This section looks at 8 crystals of space group P-3m1. For each of them, the mean nearest-neighbour distance, maximum zone-centre phonon frequency without LO shift and shear modulus were calculated with PBEsol, using VASP 6.6.1.

| crystal | mean nearest-neighbour distance (Å) | max. phonon at Γ, no LO shift (cm⁻¹) | shear modulus (GPa) |
|---|---|---|---|
| BaSn2 | 3.1113 | 152.48 | 19.20 |
| MgZn2Te3 | 2.8565 | 213.94 | 24.34 |
| SrAl2Si2 | 2.6440 | 368.33 | 38.86 |
| MgZn2Se3 | 2.6529 | 277.74 | 40.49 |
| MgZn2S3 | 2.5254 | 344.94 | 51.48 |
| Sc3C2I | 2.4108 | 576.79 | 70.37 |
| Y2AlN3 | 2.2807 | 626.95 | 97.17 |
| TiNb2C3 | 2.1940 | 642.27 | 213.95 |

In most cases, a crystal with a higher shear modulus has a smaller mean nearest-neighbour distance. An exception is MgZn2Se3: its shear modulus is higher than that of SrAl2Si2 (40.49 GPa against 38.86 GPa), yet its mean nearest-neighbour distance is larger (2.6529 Å against 2.6440 Å).